Computed maximum shift of a host atom and defect formation energy, point defects in crystals that contain tellurium

This table gives calculated maximum shift of a host atom and defect formation energy of 15 point defects in crystals that contain tellurium. The calculations were done with PBE+D3(BJ) in GPAW.

```
crystal       crystal structure                                                                        defect  max. shift of a host atom (Å)  defect formation energy (eV)
GaTlGe2Te2                  R3m                                                  Ga vacancy, cell of 23 atoms                           0.68                         1.923
Ga2TeS                    P-6m2  Te-on-S antisite, +1.5% biaxial strain in the (0001) plane, cell of 32 atoms                           0.12                         0.581
WMo3Te2Se3S3                 Pm                                    Se vacancy (site 3 of 3), cell of 23 atoms                           0.05                         3.194
Ga3InTe4                   P3m1                                             Te interstitial, cell of 33 atoms                           1.33                         1.205
Ga4Te3Se                   P3m1                                           Te-on-Se antisite, cell of 32 atoms                           0.08                         0.374
HfTeS                      P3m1                                                   S vacancy, cell of 26 atoms                           0.29                         4.506
HfSnTe2Se2                   Pm                   Sn-on-Te antisite (next to 2 Hf and 1 Sn), cell of 24 atoms                           0.91                         0.423
Ga4TeSe2S                  P3m1                                            Ga-on-S antisite, cell of 32 atoms                           0.14                         2.900
Hf4TeSe7                     Pm                                    Hf vacancy (site 4 of 4), cell of 23 atoms                           0.78                         6.370
Mo4Te2Se3S3                  Pm                                    Mo vacancy (site 1 of 4), cell of 23 atoms                           0.49                         5.471
GaTeCl                     Pnnm                                              H interstitial, cell of 25 atoms                           0.72                         1.758
W4TeSe7                    P3m1                                             Te interstitial, cell of 37 atoms                           1.84                         2.929
GaIn3Te2Se2                P3m1                                    Te vacancy (site 1 of 2), cell of 31 atoms                           0.38                         1.635
HfSiTe                   P4/nmm                                                  Te vacancy, cell of 23 atoms                           0.04                         3.368
W2TeS3                     P3m1                                              W interstitial, cell of 25 atoms                           1.03                         4.242
```

No crystal in the table exceeds the defect formation energy of the Hf vacancy in Hf4TeSe7, 6.370 eV, and none falls below that of the Te-on-Se antisite in Ga4Te3Se, 0.374 eV. The table shows no clear relation between maximum shift of a host atom and defect formation energy. A mean defect formation energy of 1.482 eV holds for the 7 crystals that contain gallium. The rest average 3.813 eV.

Only neutral defects are considered, and the reference for exchanged atoms is the pure elements.